Calculated shortest interatomic distances across crystals that contain gallium

For 9 crystals that contain gallium, the table gives the shortest interatomic distances that the unnamed code yields at the PBEsol level. We derive the mean atomic mass from the formula, not from the calculations.

```
crystal,structure,shortest distance (Å),mean atomic mass (u)
Ga2S3,Cc,2.205,47.1
SrGaSnH,P3m1,1.732,69.3
NbGa3,I4/mmm,2.668,75.5
GaMo4S8,F-43m,2.282,54.6
Ga2Pt,cubic Laves,2.543,111.5
V4GaS8,F-43m,2.257,40.8
MgInGaO4,R3m,1.928,39.0
CdGa2Te4,I-4,2.631,108.9
GaSb,rock salt,2.848,95.7
```

- Of all entries, GaSb has the largest shortest interatomic distance, at 2.848 Å, and SrGaSnH has the smallest, at 1.732 Å.
- A larger shortest interatomic distance tends to go with a higher mean atomic mass in this set.
- V4GaS8 and SrGaSnH run against this tendency: V4GaS8 has the larger shortest interatomic distance of the two (2.257 Å against 1.732 Å), yet its mean atomic mass, 40.8 u, is lower than that of SrGaSnH, 69.3 u.
- NbGa3 and Ga2Pt likewise break the pattern. NbGa3 shows the larger shortest interatomic distance, 2.668 Å compared with 2.543 Å, but its mean atomic mass is lower, at 75.5 u compared with 111.5 u for Ga2Pt.
- A shortest interatomic distance of 2.668 Å for NbGa3 and 2.631 Å for CdGa2Te4 puts the two close together, but the mean atomic mass sets them apart: 75.5 u against 108.9 u.